**A table of crystals of space group I4/mmm with their density and volume per atom**

The following table holds 8 crystals of space group I4/mmm. For each of them the density and volume per atom were calculated with PBE, and the program used was the unnamed code.

| crystal | density (g/cm³) | volume per atom (Å³) |
|---|---|---|
| Sr2MgTe3 | 4.667 | 34.5 |
| Sr3Os | 6.122 | 30.7 |
| TlSn2 | 8.403 | 29.1 |
| Cd3O | 8.034 | 18.3 |
| SrSn2O3 | 5.657 | 18.2 |
| Sc4BP3 | 3.290 | 17.9 |
| BeS2 | 2.486 | 16.3 |
| La3Ni2O7 | 7.147 | 12.5 |

- Knowing the volume per atom of a crystal in this table tells us little about its density.
- The density of a crystal is its mean atomic mass divided by its volume per atom. With the mass in u and the volume in Å³, multiplying by 1.6605 gives the density in g/cm³.
- A similar volume per atom does not guarantee a similar density. SrSn2O3 has 18.2 Å³ and Sc4BP3 has 17.9 Å³, but their densities are 5.657 g/cm³ and 3.290 g/cm³.